## Computed lattice parameter a and density of crystals of space group P3m1 that contain selenium

I ran PBE+D3(BJ) calculations in VASP for 13 crystals of space group P3m1 that contain selenium, and the table gives their lattice parameter a and density. The mean atomic mass is fixed by the formula of each crystal, so it is not an output of the calculations.

```
crystal	mean atomic mass (u)	a (Å)	density (g/cm³)
Bi2SbSe3	129.4	4.168	7.585
Sb5AsTe3Se3	108.6	4.142	6.438
NbPt2Te5Se	133.3	3.916	9.121
Pt4Te2Se5S	121.9	3.826	9.948
GaInSeS	73.9	3.810	4.839
VSn4SeS9	59.6	3.609	4.562
Nb2Sn2Se5S3	76.2	3.537	5.842
HfTa2SeS5	86.6	3.437	7.244
ZrWSe3S	90.7	3.420	7.086
WSnSeS3	79.6	3.398	6.567
Ta2SeS3	89.5	3.331	7.784
Ti2Re2SeS7	64.3	3.249	5.989
VMoSeS3	53.7	3.179	5.123
```

Where the lattice parameter a is larger, the mean atomic mass is mostly higher too. An exception to this is VSn4SeS9. Its lattice parameter a (3.609 Å) is larger than that of Ta2SeS3 (3.331 Å), yet its mean atomic mass (59.6 u) is lower than the 89.5 u of Ta2SeS3.

Comparing GaInSeS with ZrWSe3S gives another exception, since for GaInSeS a larger lattice parameter a (3.810 Å against 3.420 Å) comes together with a mean atomic mass that is lower (73.9 u against 90.7 u). The lattice parameter a hardly differs between Pt4Te2Se5S (3.826 Å) and GaInSeS (3.810 Å), while the mean atomic mass does: 121.9 u against 73.9 u. The 10 crystals that contain sulfur have a mean lattice parameter a of 3.480 Å, the others a mean of 4.075 Å. The lattice parameter a is largest for Bi2SbSe3 (4.168 Å) and smallest for VMoSeS3 (3.179 Å).